### Calculated densities of states near the Fermi level of crystals of three elements

WC+SOC calculations in FLEUR MaX-R8.1 give the densities of states near the Fermi level shown below for 9 crystals of three elements. Prior to these runs, each structure was relaxed with PBE. The column of mean atomic mass needs no calculation, since the formula fixes it.

| crystal | mean atomic mass (u) | DOS within 0.2 eV of the Fermi level (states/eV per atom) |
|---|---|---|
| CoNi2Sn6 (I4/mmm) | 98.7 | 0.44 |
| CuPdSn (I4/mmm) | 96.2 | 0.37 |
| CuAuSn (I4/mmm) | 126.4 | 0.33 |
| NiCuSn (I4/mmm) | 80.3 | 0.44 |
| Mg2ZnPd (Heusler) | 55.1 | 0.31 |
| TaNbMo (P3m1) | 123.3 | 0.96 |
| CoNi2Si6 (I4/mmm) | 38.3 | 0.16 |
| CoNi2Ge6 (I4/mmm) | 68.0 | 0.41 |
| TaWMo (P3m1) | 153.6 | 0.47 |

Where the density of states near the Fermi level is higher, the mean atomic mass is usually higher too. This does not hold for NiCuSn and CuAuSn. Although NiCuSn has the higher density of states near the Fermi level (0.44 states/eV per atom against 0.33 states/eV per atom), its mean atomic mass of 80.3 u is lower than the 126.4 u of CuAuSn.